Change in volume per atom, distance to the site's neighbours and maximum atomic spin moment for a set of point defects in crystals that contain iron

The table below lists the change in volume per atom, distance to the site's neighbours and maximum atomic spin moment of 9 point defects in crystals that contain iron, calculated with PBE in VASP.

```
crystal   crystal structure                                                               defect  change in volume (%)  mean distance to neighbours (Å)  max. spin moment of an atom (μB)
FeNiB2                 Amm2                                           Al-doped, cell of 24 atoms                  1.51                             2.24                             1.192
Fe                     Fmmm  Ru-doped, −1.2% biaxial strain in the (110) plane, cell of 32 atoms                  1.07                             2.51                             1.837
Fe4Co3Ni             P4/mmm                                                             8.33% Cu                  0.37                             2.49                             2.782
FeCo              CsCl type                                                             6.25% Ru                  1.10                             2.51                             2.794
FeNi3            Cu3Au type                                           Cu-doped, cell of 32 atoms                 -0.18                             2.52                             2.897
NaFeAs               P4/nmm                                            W-doped, cell of 24 atoms                 -1.30                             2.63                             1.914
LuFe2           cubic Laves                                                               25% Sc                 -1.91                             2.96                             1.774
Mn2FeCo                P4mm                                                             12.5% Ni                  0.12                             2.48                             2.613
Mg3FeB8                Cmmm                                           Mn-doped, cell of 24 atoms                 -2.17                             2.38                             2.412
```

For these crystals, knowing the distance to the site's neighbours tells you little about the maximum atomic spin moment. The maximum atomic spin moment ranges from 1.192 μB for Al-doped FeNiB2 to 2.897 μB for Cu-doped FeNi3.